Net spin moments per atom of crystals that contain cobalt

The table below lists the net spin moments per atom of 7 crystals that contain cobalt, calculated with PW91 in FLEUR. These calculations start from structures relaxed with PBE. The mean atomic mass follows from the formula alone and is not computed.

| crystal | net moment per atom (μB) | mean atomic mass (u) |
|---|---|---|
| ZrMnAlCo (F-43m) | 0.24 | 58.0 |
| Co2Cu4PdPt (P4mm) | 0.48 | 84.2 |
| LiCo7O8 (R-3m) | 0.19 | 34.2 |
| CoIr (P4mm) | 0.80 | 125.6 |
| FeCoNi9Pt (P3m1) | 0.88 | 69.8 |
| Ti3Co3SiGe2 (P-62m) | 0.08 | 54.9 |
| SrCo2AsP (P4/mmm) | 0.15 | 62.3 |

A larger net spin moment per atom mostly goes with a higher mean atomic mass in this table. An exception: ZrMnAlCo has a larger net spin moment per atom than SrCo2AsP (0.24 μB and 0.15 μB), but the mean atomic mass of ZrMnAlCo, 58.0 u, is lower than that of SrCo2AsP, 62.3 u.